**Results for crystals that contain aluminium: effective hole mass, density and mean nearest-neighbour distance**

Below are 16 crystals that contain aluminium with their effective hole mass, density and mean nearest-neighbour distance. The values come from calculations with r2SCAN+D4, run in the unnamed code.

| crystal | structure | hole mass (mₑ) | density (g/cm³) | mean nearest-neighbour distance (Å) |
|---|---|---|---|---|
| AlCl3 | C2/m | 1.57 | 2.5 | 2.32 |
| Al3GaAs2P2 | P-1 | 0.21 | 3.4 | 2.36 |
| Al2InAsP2 | Cm | 0.29 | 3.7 | 2.40 |
| Al2TeSe | P-6m2 | 0.45 | 3.8 | 2.55 |
| Al2GaInS6 | R3 | 0.66 | 3.9 | 2.40 |
| Al4SbAs3 | Cm | 0.31 | 3.9 | 2.48 |
| Zn2AlAgS4 | I-42m | 0.70 | 4.1 | 2.31 |
| AlGa3As2P2 | P-1 | 0.24 | 4.3 | 2.35 |
| Zn2AlAgS2O2 | Fmm2 | 0.69 | 4.8 | 2.03 |
| Al2In4SbAs3P2 | P1 | 0.19 | 4.9 | 2.49 |
| AlGaO3 | R32 | 1.53 | 5.3 | 1.89 |
| AlGaTe5 | I-4 | 0.46 | 5.5 | 2.70 |
| Zn2AlCuTe4 | I-42m | 0.32 | 5.5 | 2.60 |
| Zn2AlAgO4 | I-42m | 2.19 | 5.7 | 1.89 |
| AlGa2InO6 | Cm | 2.82 | 5.7 | 1.87 |
| AlIn3O6 | Cm | 1.49 | 6.5 | 1.99 |

A larger effective hole mass goes with a smaller mean nearest-neighbour distance in most cases here. Compare AlGaTe5 and Al3GaAs2P2. The effective hole mass is larger for AlGaTe5 (0.46 mₑ) than for Al3GaAs2P2 (0.21 mₑ). The mean nearest-neighbour distance is larger for AlGaTe5 (2.70 Å) than for Al3GaAs2P2 (2.36 Å).

The effective hole mass is largest for AlGa2InO6 (2.82 mₑ) and smallest for Al2In4SbAs3P2 (0.19 mₑ). The mean effective hole mass is 1.74 mₑ for the 5 crystals that contain oxygen and 0.49 mₑ for the rest. Not all of these crystals may be possible to make. The calculations do not show this. Some are known only on paper.